Calculated mean nearest-neighbour distance, density and minimum direct gap of crystals of space group Cm

This table shows the mean nearest-neighbour distance, density and minimum direct gap of 9 crystals of space group Cm. None of the values is measured: all were calculated in GPAW 26.7.0 with r2SCAN.

```json
[
  {"crystal": "Pb2TeS", "mean nearest-neighbour distance (Å)": 2.889, "density (g/cm³)": 7.523, "minimum direct gap (eV)": 1.0},
  {"crystal": "ZnCdHg3Te4Se", "mean nearest-neighbour distance (Å)": 2.700, "density (g/cm³)": 6.963, "minimum direct gap (eV)": 0.2},
  {"crystal": "Ge2SnTe2Se", "mean nearest-neighbour distance (Å)": 2.741, "density (g/cm³)": 5.877, "minimum direct gap (eV)": 0.6},
  {"crystal": "AlGa4As5", "mean nearest-neighbour distance (Å)": 2.458, "density (g/cm³)": 4.933, "minimum direct gap (eV)": 1.3},
  {"crystal": "Ga5InAs3P3", "mean nearest-neighbour distance (Å)": 2.415, "density (g/cm³)": 4.797, "minimum direct gap (eV)": 1.1},
  {"crystal": "Al3Ga5As8", "mean nearest-neighbour distance (Å)": 2.456, "density (g/cm³)": 4.659, "minimum direct gap (eV)": 1.3},
  {"crystal": "MgTiO3", "mean nearest-neighbour distance (Å)": 1.935, "density (g/cm³)": 4.037, "minimum direct gap (eV)": 3.1},
  {"crystal": "Al5GaAs6", "mean nearest-neighbour distance (Å)": 2.460, "density (g/cm³)": 3.946, "minimum direct gap (eV)": 1.9},
  {"crystal": "Mg2ZnCdS4", "mean nearest-neighbour distance (Å)": 2.402, "density (g/cm³)": 3.282, "minimum direct gap (eV)": 2.6}
]
```

There is a tendency in the table for the density to be lower where the minimum direct gap is larger. An exception is Pb2TeS. Its minimum direct gap (1.0 eV) is larger than that of ZnCdHg3Te4Se (0.2 eV), while its density (7.523 g/cm³) is higher than that of ZnCdHg3Te4Se (6.963 g/cm³). Of all the crystals listed, MgTiO3 has the largest minimum direct gap, at 3.1 eV. The smallest minimum direct gap belongs to ZnCdHg3Te4Se, at 0.2 eV. The mean minimum direct gap is 0.6 eV for the 3 crystals that contain tellurium, and 1.9 eV for those that do not.